Volume per atom and density of crystals that contain oxygen

Calculated values of volume per atom and density for 17 crystals that contain oxygen are collected in the table. The calculations used PBE+D3(BJ) in CP2K 2026.2. Only the formula is needed for the mean atomic mass, so this column is not a calculated result.

```
crystal     structure  volume per atom (Å³)  mean atomic mass (u)  density (g/cm³)
Ba3PbO          Pm-3m                 33.83                   127              6.2
HgBiO2       P6_3/mmc                 20.09                   110              9.1
Ag2O            Pn-3m                 18.10                    77              7.1
Mg2Sn3O5        I-4m2                 16.84                    48              4.8
GeO2           P6_222                 16.57                    35              3.5
La2O3           P-3m1                 16.48                    65              6.6
KTlO2            R-3m                 16.18                    69              7.1
BaCa3O4          C2/m                 15.94                    40              4.2
MgCd4O5           R3m                 15.81                    55              5.8
K2Zn2O3        P2_1/c                 15.16                    37              4.0
BaO10          P4/mcc                 14.50                    27              3.1
Ag2GeO3        Cmc2_1                 14.40                    56              6.5
MgGeO2         P2_1/m                 13.82                    32              3.9
ZnIn2O4        spinel                 13.11                    51              6.5
BaCaMgTeO6      F-43m                 13.07                    43              5.4
Li2GeO3        Cmc2_1                 10.62                    22              3.5
CuO2             Cmcm                  9.64                    32              5.5
```

Looking at the density alone, the range runs from 3.1 g/cm³ for BaO10 to 9.1 g/cm³ for HgBiO2. A tendency is clear: where the mean atomic mass is higher, the density is mostly higher too. Ba3PbO runs against this: its mean atomic mass is higher than that of La2O3 (127 u against 65 u), yet its density, 6.2 g/cm³, is lower than the 6.6 g/cm³ of La2O3. In Ba3PbO the atoms are heavier than in La2O3, yet Ba3PbO is less dense. The larger volume per atom accounts for this: 33.83 Å³ for Ba3PbO against 16.48 Å³ for La2O3, and density is mean atomic mass over volume per atom. A mean density of 4.3 g/cm³ belongs to the 4 crystals that contain germanium. For the remaining crystals it is 5.8 g/cm³.